Crystals that contain scandium compared by effective electron mass and band gap

The table lists the effective electron mass and band gap of 13 crystals that contain scandium, calculated with LDA in FLEUR MaX-R8.1. Structures: relaxed with PBEsol before the calculations reported here. Only the mean atomic mass is taken from the formula. The calculations do not supply it.

| crystal | electron mass (mₑ) | band gap (eV) | mean atomic mass (u) |
|---|---|---|---|
| LaScO3 (P3m1) | 1.032 | 3.47 | 46.4 |
| LuScO3 (P2_1/m) | 1.145 | 3.68 | 53.6 |
| ScInN2 (I-42d) | 0.460 | 1.87 | 46.9 |
| LiScS2 (R-3m) | 0.525 | 1.28 | 29.0 |
| YScAlGaN4 (Cm) | 0.429 | 1.20 | 35.8 |
| Sc2Al2InN5 (R-3m) | 0.534 | 1.33 | 32.9 |
| ScAlInN3 (P3m1) | 0.519 | 1.58 | 38.1 |
| ScInN2 (Pmmn) | 0.720 | 1.67 | 46.9 |
| Sc4InN5 (C2/m) | 0.413 | 0.65 | 36.5 |
| Y2ScGaN4 (R3m) | 0.289 | 0.48 | 43.6 |
| Sc3In2N5 (I4/mmm) | 0.285 | 0.33 | 43.5 |
| ScAl2GaN4 (P-42m) | 0.326 | 2.99 | 28.1 |
| YScGa2N4 (R-3m) | 0.298 | 0.59 | 41.2 |

- The largest band gap belongs to LuScO3, at 3.68 eV, and the smallest band gap to Sc3In2N5, at 0.33 eV.
- Crystals with a larger effective electron mass mostly have a larger band gap.
- An exception: LiScS2 has a larger effective electron mass than ScAl2GaN4 (0.525 mₑ against 0.326 mₑ), and still its band gap of 1.28 eV is smaller than that of ScAl2GaN4, 2.99 eV.
- The mean band gap is 1.27 eV among the 10 crystals that contain nitrogen and 2.81 eV among the rest.